### Summary of change in volume per atom and density of states near the Fermi level for point defects in crystals that contain nitrogen

The following table gives the change in volume per atom and density of states near the Fermi level of 18 point defects in crystals that contain nitrogen, as calculated in Quantum ESPRESSO with PBE.

| crystal | crystal structure | defect | change in volume (%) | DOS within 0.4 eV of the Fermi level (states/eV per atom) |
|---|---|---|---|---|
| NbN | NiAs type | Zr-doped, cell of 36 atoms | 0.63 | 0.241 |
| Hf3NbN4 | Pm-3m | 8.33% Zr | 0.28 | 0.391 |
| MoN | P6_3/mmc | 25% O | 1.76 | 0.590 |
| Ti2CN | P-3m1 | 25% Hf | 5.84 | 0.343 |
| ZrHfCN | P4/mmm | Pb-doped, cell of 32 atoms | 2.77 | 0.226 |
| TiWCN | P3m1 | 25% Ta | 1.15 | 0.363 |
| ZrTiN2 | P4/mmm | 25% O | 0.54 | 0.527 |
| HfN | NiAs type | 25% Zr, −3% biaxial strain in the (0001) plane | 0.35 | 0.291 |
| Ti8CN7 | Cmmm | 7.14% P | 3.79 | 0.416 |
| TiN | rock salt | Cl-doped, cell of 32 atoms | 4.21 | 0.422 |
| WN | WC type | Mo-doped, cell of 36 atoms | -0.03 | 0.534 |
| ZrNbCN | P4/mmm | 25% V | -4.00 | 0.421 |
| Nb2W3C2N3 | P-6m2 | P-doped, cell of 40 atoms | 2.10 | 0.287 |
| NbVN2 | Pmm2 | Ta-doped, cell of 32 atoms | 1.52 | 0.176 |
| HfTi4CN4 | R3m | 25% Se | 14.51 | 0.435 |
| Hf2TiCN2 | P3m1 | 25% Zr | 0.67 | 0.309 |
| Hf3Ti2N5 | Immm | 20% C | 1.32 | 0.349 |
| HfWN2 | P-6m2 | 11.1% Nb | 0.28 | 0.148 |

In this table, the density of states near the Fermi level and the change in volume per atom show no clear relation to each other. Although Ti8CN7 with 7.14% P and ZrNbCN with 25% V share almost the same density of states near the Fermi level (0.416 states/eV per atom against 0.421 states/eV per atom), the change in volume per atom of Ti8CN7 with 7.14% P is 3.79 % and that of ZrNbCN with 25% V is -4.00 %. At the upper end of the density of states near the Fermi level values is MoN with 25% O, with 0.590 states/eV per atom. At the lower end is HfWN2 with 11.1% Nb, with 0.148 states/eV per atom.